## The defect formation energy and density of states near the Fermi level of point defects in crystals that contain phosphorus

This table covers 9 point defects in crystals that contain phosphorus. For each, the defect formation energy and density of states near the Fermi level were computed with PBEsol. The unnamed code was used.

```
crystal   crystal structure                                              defect  defect formation energy (eV)  DOS within 0.4 eV of the Fermi level (states/eV per atom)
Ta2WMoP4               Amm2          Ta vacancy (site 1 of 2), cell of 23 atoms                         3.528                                                      0.355
Cr2WP3                P-6m2                  P-on-Cr antisite, cell of 24 atoms                         3.465                                                      0.520
LaRu4P12               Im-3                  Ru-on-P antisite, cell of 34 atoms                         3.316                                                      0.281
In2SbP                  R3m                   Sb interstitial, cell of 29 atoms                         2.344                                                      0.140
MnPt5P               P4/mmm                    P interstitial, cell of 29 atoms                         1.866                                                      0.397
CsMn2P2              I4/mmm                        Mn vacancy, cell of 24 atoms                         1.722                                                      0.629
InBP2                  P3m1     B-on-P antisite (3-fold site), cell of 36 atoms                         1.457                                                      0.138
GaNi7P2              I4/mmm         Ni vacancy (12-fold site), cell of 49 atoms                         1.105                                                      0.533
GaPt5P               P4/mmm  Ga-on-Pt antisite (11-fold site), cell of 28 atoms                         0.642                                                      0.332
```

A clear link between density of states near the Fermi level and defect formation energy is not seen here. At the top of the range in density of states near the Fermi level stands the Mn vacancy in CsMn2P2, with 0.629 states/eV per atom. At the bottom stands the B-on-P antisite in InBP2, with 0.138 states/eV per atom.

Only neutral defects are treated here. Their energies assume that atoms are exchanged with the pure elements.